The values in this table are change in volume per atom, distance to the site's neighbours and substitution energy for 10 point defects in crystals that contain phosphorus, calculated in SevenNet at the SevenNet-l3i5 level.

| crystal | crystal structure | defect | change in volume (%) | mean distance to neighbours (Å) | substitution energy (eV) |
|---|---|---|---|---|---|
| LaP3O9 | C222_1 | N-doped, cell of 26 atoms | 1.49 | 1.599 | 5.282 |
| GaP | zinc blende | Co-doped, cell of 54 atoms | −1.35 | 2.191 | 0.859 |
| AlGaInP3 | P3m1 | Si-doped, cell of 36 atoms | −0.56 | 2.308 | 1.036 |
| Al2Ga4As3P3 | Pm | Si-doped, cell of 24 atoms | 1.25 | 2.429 | 1.725 |
| Al4Ga3P7 | R3m | Cd-doped, cell of 42 atoms | 0.88 | 2.551 | 1.002 |
| In4AsP3 | Cm | Cd-doped, cell of 32 atoms | −0.26 | 2.602 | 0.213 |
| GaAlP2 | P3m1 | Sn-doped, cell of 36 atoms | 2.13 | 2.627 | 2.064 |
| CdGeP2 | I-42d | Tl-doped, cell of 32 atoms | 0.64 | 2.645 | 0.708 |
| InP | wurtzite | Pb-doped, cell of 36 atoms | 0.93 | 2.689 | 0.907 |
| Na3P | P6_3/mmc | Si-doped, cell of 24 atoms | 2.30 | 3.128 | 2.005 |

Of all the entries, Si-doped Na3P comes out with the largest change in volume per atom (2.30 %) and Co-doped GaP with the smallest (−1.35 %). Crystals with a larger change in volume per atom tend to have a higher substitution energy as well, though this is a tendency rather than a strict rule. An example that does not fit is Cd-doped In4AsP3 against Co-doped GaP: −0.26 % against −1.35 % in change in volume per atom, but 0.213 eV against 0.859 eV in substitution energy, so the substitution energy of Cd-doped In4AsP3 is lower. If you take only the 3 crystals that contain indium, their mean change in volume per atom is 0.04 %. For the others it is 1.05 %.

The defects are neutral, and their energies are for atoms exchanged with the pure elements.